The table lists change in volume per atom, distance to the site's neighbours and density of states near the Fermi level for 9 point defects in crystals that contain molybdenum, calculated at the r2SCAN level with VASP 6.6.1.

```
crystal    crystal structure                      defect  change in volume (%)  mean distance to neighbours (Å)  DOS within 0.4 eV of the Fermi level (states/eV per atom)
GaMoAs                  I4mm                      20% Pb                  10.6                           3.1388                                                      0.442
Mo                       bcc  Ag-doped, cell of 32 atoms                   0.3                           2.7994                                                      0.618
Ba2FeMoO6              Fm-3m   W-doped, cell of 40 atoms                   0.3                           1.9373                                                      0.191
Mo3Ge                  Pm-3n                      25% Al                   0.1                           2.7650                                                      0.477
MoN                 P6_3/mmc                    6.25% Zn                   0.1                           2.2547                                                      0.355
Ta2WMoSi8               Cmm2                    16.7% Nb                   0.0                           2.6547                                                      0.226
Ta2Mo2CN3               P3m1                       25% W                   0.0                           2.2105                                                      0.311
NbMo                    Cmm2                     8.33% W                  −0.5                           2.7717                                                      0.662
MoSi4C5                 P3m1   N-doped, cell of 40 atoms                  −0.5                           1.9818                                                      0.229
```

Where the density of states near the Fermi level is higher, the distance to the site's neighbours is usually larger too. The trend does not hold for Ta2Mo2CN3 with 25% W and Ta2WMoSi8 with 16.7% Nb: with a higher density of states near the Fermi level (0.311 states/eV per atom against 0.226 states/eV per atom), Ta2Mo2CN3 with 25% W has a smaller distance to the site's neighbours (2.2105 Å against 2.6547 Å). The density of states near the Fermi level ranges from 0.191 states/eV per atom for W-doped Ba2FeMoO6 to 0.662 states/eV per atom for NbMo with 8.33% W. The density of states near the Fermi level barely separates Ta2WMoSi8 with 16.7% Nb (0.226 states/eV per atom) from N-doped MoSi4C5 (0.229 states/eV per atom), whereas the distance to the site's neighbours does: 2.6547 Å against 1.9818 Å.